Each row is one of 12 films that contain silver, with its mean nearest-neighbour distance and surface energy as calculated with PET-MAD-S 1.6 in UPET 0.3.1.

```
crystal	crystal structure	film	mean nearest-neighbour distance (Å)	surface energy (J/m²)
MgAlAg2(110)	Heusler	6.9 Å	2.76	0.94
CaAgAs(11-20)	P6_3/mmc	8.8 Å	2.69	0.91
LiAgCl2(10-10)	R-3m	6.4 Å	2.37	0.36
CuAgS(010)	Cmcm	13.4 Å	2.29	0.45
NiCuAgSn(110)	F-43m	4.4 Å	2.61	0.98
Y4InAgHg2(11-20)	R-3m	10.3 Å	3.12	1.04
In2Ag(101)	I4/mcm	8.7 Å	2.87	0.55
CuAgSn(001)	I4/mmm	6.4 Å	2.68	0.49
TiTaAl3Ag(010)	Amm2	6.0 Å	2.75	1.98
CuAgBr2(11-20)	R3m	4.2 Å	2.43	0.11
MgAg(110)	CsCl type	13.9 Å	2.83	0.98
AgSbS(100)	Pnma	18.5 Å	2.46	0.24
```

There's a trend here: go to a larger mean nearest-neighbour distance and the surface energy tends to be higher too. Not every pair fits. With 2.87 Å, In2Ag(101) has a larger mean nearest-neighbour distance than NiCuAgSn(110) (2.61 Å), and still its surface energy of 0.55 J/m² is lower than that of NiCuAgSn(110), 0.98 J/m². Look also at CuAgBr2(11-20) and CuAgS(010). With 2.43 Å against 2.29 Å, CuAgBr2(11-20) has the larger mean nearest-neighbour distance, but its surface energy of 0.11 J/m² is lower than the 0.45 J/m² of CuAgS(010), so this pair breaks the tendency as well.